### Data on crystals of space group C2/m that contain bromine: minimum optical phonon frequency, shear modulus, effective electron mass and lattice parameter c

All minimum optical phonon frequency, shear modulus, effective electron mass and lattice parameter c values for the 6 crystals of space group C2/m that contain bromine below were calculated in VASP 6.6.1 at the PBE+D3(BJ) level.

| crystal | min. optical phonon at Γ (cm⁻¹) | shear modulus (GPa) | electron mass (mₑ) | c (Å) |
|---|---|---|---|---|
| ZnCdBr4 | 52 | 10 | 0.264 | 6.7502 |
| CdHgBr4 | 34 | 8 | 0.289 | 6.9974 |
| MgZnBr4 | 70 | 11 | 0.339 | 6.5446 |
| GaAuBr4 | -72 | 7 | 0.502 | 7.2442 |
| LiBiBr4 | 49 | 8 | 0.557 | 6.9310 |
| AgAsBr4 | -59 | 8 | 0.565 | 7.0896 |

Sorting the crystals by minimum optical phonon frequency gives exactly the reverse of the order obtained by sorting them by lattice parameter c, without exception. Of all the crystals in the table, MgZnBr4 shows the highest minimum optical phonon frequency (70 cm⁻¹) and GaAuBr4 the lowest (-72 cm⁻¹).

Negative values in the frequency column denote imaginary phonon modes. A structure with such a mode is not stable in the arrangement tabulated.